# Films that contain zirconium: density of states near the Fermi level and work function

The following table gives density of states near the Fermi level and work function for each of 12 films that contain zirconium, as calculated at the r2SCAN level in VASP. The geometries were taken from an earlier relaxation with PBEsol.

```
crystal          crystal structure                     film  DOS within 0.2 eV of the Fermi level (states/eV per atom)  work function (eV)
ZrHf2Si3(100)                    –  10 Å, Zr at the surface                                                        0.5               2.538
Zr5HfN6(010)                  C2/m                   14.5 Å                                                        0.4               2.728
Zr4CN3(010)                   C2/m                    6.5 Å                                                        0.5               2.961
Zr2CS(11-20)              P6_3/mmc                    5.1 Å                                                        0.4               3.250
ZrHf(11-20)                WC type                    4.8 Å                                                        1.0               3.283
Zr2Ti2NbN5(100)               C2/m                    4.5 Å                                                        0.6               3.612
ZrHf3CN(010)                  Amm2                    3.8 Å                                                        0.9               3.682
ZrTiC2(11-20)                 R-3m                    8.0 Å                                                        0.4               3.707
Zr3Ga2(100)                 P4/mbm                    7.3 Å                                                        1.3               3.776
Zr4ZnPt(100)                  C2/m                   16.3 Å                                                        1.0               4.159
ZrTiNiSi3(010)                Amm2                    3.7 Å                                                        0.9               4.234
ZrTi3(0001)               P6_3/mmc                    9.4 Å                                                        1.5               4.443
```

The density of states near the Fermi level and the work function tend to rise together: a higher density of states near the Fermi level usually comes with a larger work function. An exception is found in ZrHf(11-20) and ZrTiC2(11-20). The density of states near the Fermi level is 1.0 states/eV per atom for ZrHf(11-20) and 0.4 states/eV per atom for ZrTiC2(11-20), so ZrHf(11-20) has the higher density of states near the Fermi level, while its work function, 3.283 eV, is smaller than that of ZrTiC2(11-20), 3.707 eV. Crystals that contain hafnium, of which there are 4, show a mean work function of 3.058 eV, while the other crystals average 3.768 eV.